## Elastic constant C33 and density for a set of crystals that contain indium

This table collects calculated elastic constant C33 and density for 8 crystals that contain indium. The calculations were carried out in UPET with PET-OMat-S.

```
crystal             C33 (GPa)  density (g/cm³)
Lu3InN4 (P4/mmm)        311.2            10.82
Al4GaIn7N12 (P3m1)      298.2             5.76
Sc2AlInN4 (P3m1)        170.5             4.29
GaIn5P6 (P3m1)          126.3             4.50
In7As5P2 (R3m)          100.1             5.12
AlIn4Sb5 (R3m)           76.7             5.16
InAuTeSe (R3m)           52.0             6.70
LiLa2ZnIn2 (P-6m2)       35.7             6.02
```

Of the crystals in the table, Lu3InN4 has the highest density (10.82 g/cm³) and Sc2AlInN4 has the lowest density (4.29 g/cm³). For these crystals, the elastic constant C33 and the density seem to vary independently of each other.

Whether each of these crystals can be made is not something this type of calculation can show, and some of them exist only on paper.